Results for crystals of two elements: density and volume per atom

We start with 11 crystals of two elements. Their density and volume per atom were calculated with PBEsol in the unnamed plane-wave code, and the table shows the results. The column with the mean atomic mass follows from the formula alone, not from the calculations.

| crystal | structure | density (g/cm³) | mean atomic mass (u) | volume per atom (Å³) |
|---|---|---|---|---|
| GeSn4 | R-3m | 5.6 | 109.49 | 32.423 |
| AgBr | zinc blende | 5.4 | 93.89 | 28.901 |
| GeSe2 | Pa-3 | 5.3 | 76.86 | 24.186 |
| CaSi2 | I4_1/amd | 2.7 | 32.08 | 19.983 |
| Sn3N4 | P31c | 5.8 | 58.88 | 16.897 |
| Li13Al5 | P-3m1 | 1.3 | 12.51 | 16.405 |
| NbMo | P4/mmm | 9.6 | 94.43 | 16.315 |
| CaF2 | rutile | 2.8 | 26.02 | 15.684 |
| RuW | Pmma | 16.3 | 142.45 | 14.537 |
| RuSi | CsCl type | 8.7 | 64.58 | 12.316 |
| YB2 | P6/mmm | 5.2 | 36.84 | 11.827 |

- The density is highest for RuW (16.3 g/cm³) and lowest for Li13Al5 (1.3 g/cm³).
- As a rule, though not without exceptions, the crystals whose mean atomic mass is higher also have a higher density.
- One exception is worth pointing out: GeSn4 has a higher mean atomic mass than RuSi (109.49 u against 64.58 u), but its density is lower, 5.6 g/cm³ compared with 8.7 g/cm³.
- GeSn4 has the heavier atoms, yet it is less dense than RuSi. The reason lies in the volume: an atom in GeSn4 takes up 32.423 Å³, one in RuSi only 12.316 Å³. Since density is mean atomic mass over volume per atom, this difference in volume decides the comparison.
- AgBr and Sn3N4 likewise do not follow this pattern. With 93.89 u, AgBr has a higher mean atomic mass than Sn3N4, which has 58.88 u, but the density of AgBr (5.4 g/cm³) is lower than that of Sn3N4 (5.8 g/cm³).
- Even with heavier atoms, AgBr ends up less dense than Sn3N4. Its volume per atom is 28.901 Å³, compared with 16.897 Å³ for Sn3N4. As density is the ratio of mean atomic mass to volume per atom, the larger volume of AgBr explains the result.